# Maximum shift of a host atom, outward shift of the neighbours and defect formation energy for point defects in crystals that contain aluminium

Below are maximum shift of a host atom, outward shift of the neighbours and defect formation energy of 12 point defects in crystals that contain aluminium. All values were calculated with MACE-MPA-0 in MACE.

```json
[
  {"crystal": "AlGa2InO6", "crystal structure": "Cm", "defect": "Ga vacancy (site 1 of 2), cell of 29 atoms", "max. shift of a host atom (Å)": 0.35, "mean outward shift of neighbours (Å)": 0.18, "defect formation energy (eV)": 9.32},
  {"crystal": "GaAlN2", "crystal structure": "P3m1", "defect": "Ga vacancy (site 3 of 3), cell of 47 atoms", "max. shift of a host atom (Å)": 0.31, "mean outward shift of neighbours (Å)": 0.14, "defect formation energy (eV)": 6.33},
  {"crystal": "GaAl3N4", "crystal structure": "R-3m", "defect": "N vacancy (next to 6 Al), cell of 31 atoms", "max. shift of a host atom (Å)": 0.07, "mean outward shift of neighbours (Å)": 0.06, "defect formation energy (eV)": 5.11},
  {"crystal": "AlGaIn2O6", "crystal structure": "R3", "defect": "In-on-Al antisite, cell of 40 atoms", "max. shift of a host atom (Å)": 0.22, "mean outward shift of neighbours (Å)": 0.18, "defect formation energy (eV)": 4.11},
  {"crystal": "Al3AsN2", "crystal structure": "Imm2", "defect": "As-on-Al antisite (4-fold site), cell of 30 atoms", "max. shift of a host atom (Å)": 0.32, "mean outward shift of neighbours (Å)": 0.32, "defect formation energy (eV)": 2.96},
  {"crystal": "Al2RhRu", "crystal structure": "P4/mmm", "defect": "Rh vacancy, cell of 31 atoms", "max. shift of a host atom (Å)": 0.04, "mean outward shift of neighbours (Å)": -0.04, "defect formation energy (eV)": 2.37},
  {"crystal": "Sr2Al2GaGe", "crystal structure": "Pmm2", "defect": "Ge vacancy, cell of 23 atoms", "max. shift of a host atom (Å)": 0.16, "mean outward shift of neighbours (Å)": -0.14, "defect formation energy (eV)": 2.24},
  {"crystal": "Ta2NbAl12W", "crystal structure": "Pmmm", "defect": "Al vacancy (site 6 of 6), cell of 31 atoms", "max. shift of a host atom (Å)": 0.11, "mean outward shift of neighbours (Å)": -0.04, "defect formation energy (eV)": 2.11},
  {"crystal": "Al2InBSb4", "crystal structure": "Pmm2", "defect": "Sb vacancy (next to 2 Al and 2 B), cell of 31 atoms", "max. shift of a host atom (Å)": 0.74, "mean outward shift of neighbours (Å)": 0.16, "defect formation energy (eV)": 2.02},
  {"crystal": "ZrHfAl2Ni2", "crystal structure": "P-62m", "defect": "Ni vacancy (site 3 of 3), cell of 35 atoms", "max. shift of a host atom (Å)": 0.11, "mean outward shift of neighbours (Å)": -0.10, "defect formation energy (eV)": 1.75},
  {"crystal": "AlGaSbAs", "crystal structure": "Pmm2", "defect": "As-on-Ga antisite, cell of 32 atoms", "max. shift of a host atom (Å)": 0.11, "mean outward shift of neighbours (Å)": 0.08, "defect formation energy (eV)": 1.29},
  {"crystal": "Sc3Al2InN6", "crystal structure": "C2", "defect": "Sc-on-Al antisite (site 2 of 2), cell of 36 atoms", "max. shift of a host atom (Å)": 0.09, "mean outward shift of neighbours (Å)": 0.08, "defect formation energy (eV)": -1.60}
]
```

The outward shift of the neighbours and the maximum shift of a host atom tend to rise together: a larger outward shift of the neighbours mostly comes with a larger maximum shift of a host atom. The N vacancy in GaAl3N4 does not fit this trend. Its outward shift of the neighbours is larger than that of the Ge vacancy in Sr2Al2GaGe (0.06 Å against -0.14 Å), yet its maximum shift of a host atom is smaller (0.07 Å against 0.16 Å). The tendency also fails for the As-on-Al antisite in Al3AsN2 and the Sb vacancy in Al2InBSb4. With 0.32 Å against 0.16 Å, the As-on-Al antisite in Al3AsN2 has the larger outward shift of the neighbours, while its maximum shift of a host atom is smaller: 0.32 Å against 0.74 Å. The outward shift of the neighbours is largest for the As-on-Al antisite in Al3AsN2, at 0.32 Å, and smallest for the Ge vacancy in Sr2Al2GaGe, at -0.14 Å. The defects are neutral. Their energies refer to atoms exchanged with the pure elements.